# Computed density, band gap and lattice parameter c for crystals of space group R-3c that contain oxygen

This table gives calculated density, band gap and lattice parameter c for 9 crystals of space group R-3c that contain oxygen. The calculations used PBEsol+D3(BJ) and were run in SIESTA 5.4.2.

```
crystal  density (g/cm³)  band gap (eV)   c (Å)
In2O3               7.19           0.96  14.444
Ga2O3               6.40           2.58  13.375
CdCO3               5.07           2.89  15.967
MgGeO3              4.52           2.25  13.953
ZnCO3               4.50           3.75  14.768
Al2O3               3.98           6.09  12.935
MgSiO3              3.27           3.62  14.178
MgCO3               3.05           4.94  14.705
LiNO3               2.48           2.87  14.677
```

Of the crystals listed, CdCO3 has the largest lattice parameter c, at 15.967 Å, and Al2O3 has the smallest, at 12.935 Å. Within this set, the lattice parameter c does not follow the density in any recognizable way. Along MgCO3 14.705 Å, MgSiO3 14.178 Å, MgGeO3 13.953 Å, where a single element is exchanged for the one below it in the periodic table, every step brings a decrease in lattice parameter c. For the 3 crystals that contain carbon, the mean lattice parameter c comes to 15.147 Å, whereas the other crystals average 13.927 Å.